## Point defects in crystals that contain selenium: distance to the site's neighbours and substitution energy

The table below lists the distance to the site's neighbours and substitution energy of 14 point defects in crystals that contain selenium, all calculated with SevenNet-l3i5+D3(BJ) in SevenNet.

| crystal | crystal structure | defect | mean distance to neighbours (Å) | substitution energy (eV) |
|---|---|---|---|---|
| BaGa4Se7 | Pc | S-doped, cell of 24 atoms | 2.36 | -0.4 |
| MoTeSe | P-6m2 | W-doped, cell of 24 atoms | 2.71 | 0.6 |
| Sn2Se3S | P3m1 | Bi-doped, cell of 24 atoms | 2.90 | 1.2 |
| Hf2Se3S | P-3m1 | P-doped, cell of 36 atoms | 2.55 | 2.2 |
| BiSbTeSe2 | – | P-doped, sheet, cell of 35 atoms | 2.97 | 0.5 |
| GaIn3Se4 | P3m1 | S-doped, cell of 32 atoms | 2.53 | -0.3 |
| HfSnSe4 | P-3m1 | V-doped, cell of 24 atoms | 2.53 | -0.6 |
| In2SeS | – | Sb-doped, sheet, cell of 32 atoms | 2.83 | 1.3 |
| Ga3InTeSe3 | P3m1 | Br-doped, −0.75% biaxial strain in the (0001) plane, cell of 32 atoms | 2.67 | -0.6 |
| FeSe2 | Pnnm | Sb-doped, cell of 24 atoms | 2.51 | 0.4 |
| ZnCdSeS | R3m | B-doped, cell of 32 atoms | 1.97 | 2.3 |
| InSe | P6_3/mmc | C-doped, cell of 32 atoms | 2.09 | 4.4 |
| PtSeS | P3m1 | Bi-doped, cell of 24 atoms | 2.80 | 0.7 |
| Ga3InSe2S2 | P3m1 | Sb-doped, cell of 32 atoms | 2.59 | 1.6 |

In this table the substitution energy and the distance to the site's neighbours show no clear relation to each other. Looking at the distance to the site's neighbours, the values span from 1.97 Å for B-doped ZnCdSeS to 2.97 Å for P-doped BiSbTeSe2. If we separate out the 3 crystals that contain tellurium, their mean distance to the site's neighbours is 2.78 Å, against 2.51 Å for the remainder of the table.